Calculations with PBEsol in VASP provided the change in volume per atom and substitution energy for the 9 arsenic-doped crystals in the following table.

| crystal | crystal structure | defect | change in volume (%) | substitution energy (eV) |
|---|---|---|---|---|
| C | diamond | As-doped, +0.5% biaxial strain in the (111) plane, cell of 32 atoms | 3.0 | 9.496 |
| ZnSnP2 | I-42d | As-doped, cell of 32 atoms | 2.1 | 2.710 |
| HfPN3 | Amm2 | As-doped, cell of 30 atoms | 1.8 | 2.489 |
| Cd2HgTe2Se | P3m1 | As-doped, cell of 24 atoms | −0.7 | 1.614 |
| CdTe | zinc blende | As-doped, cell of 32 atoms | −1.6 | 1.351 |
| TiRuTe | half-Heusler | As-doped, cell of 24 atoms | −1.2 | 0.412 |
| Se | C2 | As-doped, +2% biaxial strain in the (11-20) plane, cell of 24 atoms | 0.4 | 0.295 |
| Al2GaP3 | Imm2 | As-doped, cell of 30 atoms | 0.8 | 0.265 |
| Si5Sn | P3m1 | As-doped, cell of 24 atoms | −2.5 | −0.173 |

In general, a higher substitution energy goes with a larger change in volume per atom in this table, though not in every case. Compared with As-doped Al2GaP3, As-doped CdTe has the higher substitution energy (1.351 eV against 0.265 eV), but its change in volume per atom, −1.6 %, is smaller than the 0.8 % of As-doped Al2GaP3. At 9.496 eV, the substitution energy of As-doped C is the highest in the table, while As-doped Si5Sn has the lowest, −0.173 eV.